# Table of density and mean nearest-neighbour distance for crystals of space group Pm-3m

This table collects calculated density and mean nearest-neighbour distance for 14 crystals of space group Pm-3m, obtained with PBEsol in Quantum ESPRESSO. Values of mean atomic mass follow from each formula and are not outputs of the calculations.

```
crystal,density (g/cm³),mean nearest-neighbour distance (Å),mean atomic mass (u)
Fe3PdN,8.74,2.055,58
La3PbC,7.64,2.800,127
NbV3N4,6.91,2.085,38
Sn3PbSe4,6.83,2.990,110
Zr3VC4,6.56,2.277,47
Sn4Te3Se,6.55,3.096,117
NbC,6.42,2.168,52
Ni3IrSi8,6.06,2.350,49
Sr3SnO,5.00,2.757,80
KAg3Cl4,4.74,2.806,63
YSc3S4,4.06,2.620,44
Mg3AsN,3.61,2.279,32
NaLi3F4,2.62,2.117,15
NaLi3H4,1.03,2.126,6
```

In this table, mean nearest-neighbour distance and mean atomic mass tend to rise together. The tendency does not hold for Mg3AsN and Fe3PdN. With 2.279 Å against 2.055 Å, Mg3AsN leads in mean nearest-neighbour distance, while its mean atomic mass of 32 u is lower than the 58 u of Fe3PdN.

Of all entries, Sn4Te3Se has the largest mean nearest-neighbour distance, 3.096 Å, and Fe3PdN the smallest, 2.055 Å. Almost the same mean nearest-neighbour distance (2.800 Å for La3PbC, 2.806 Å for KAg3Cl4) goes with a clearly different mean atomic mass (127 u against 63 u).